For 7 crystals with the wurtzite structure, this entry gives band gap and volume per atom as obtained from mBEEF calculations in VASP. Being fixed by the formula, the mean atomic mass is listed for reference and was not calculated.

```json
[
  {"crystal": "HgSe", "band gap (eV)": 0.000, "volume per atom (Å³)": 29.64, "mean atomic mass (u)": 139.8},
  {"crystal": "CdTe", "band gap (eV)": 1.149, "volume per atom (Å³)": 35.47, "mean atomic mass (u)": 120.0},
  {"crystal": "CdSe", "band gap (eV)": 1.266, "volume per atom (Å³)": 29.33, "mean atomic mass (u)": 95.7},
  {"crystal": "CdS", "band gap (eV)": 1.892, "volume per atom (Å³)": 25.83, "mean atomic mass (u)": 72.2},
  {"crystal": "SiGe", "band gap (eV)": 0.957, "volume per atom (Å³)": 21.02, "mean atomic mass (u)": 50.4},
  {"crystal": "BP", "band gap (eV)": 1.408, "volume per atom (Å³)": 11.51, "mean atomic mass (u)": 20.9},
  {"crystal": "SiC", "band gap (eV)": 2.845, "volume per atom (Å³)": 10.25, "mean atomic mass (u)": 20.0}
]
```

- A higher mean atomic mass goes, on the whole, with a larger volume per atom.
- HgSe runs against this tendency: its mean atomic mass of 139.8 u is higher than that of CdTe (120.0 u), yet its volume per atom, 29.64 Å³, is smaller than the 35.47 Å³ of CdTe.
- Down one group of the periodic table, with only one element changed, the volume per atom rises at each step: CdS 25.83 Å³, CdSe 29.33 Å³, CdTe 35.47 Å³.
- Split by whether they contain cadmium, the crystals give mean volumes per atom of 30.21 Å³ for the 3 that do and 18.11 Å³ for the others.
- The volume per atom ranges from 10.25 Å³ for SiC to 35.47 Å³ for CdTe.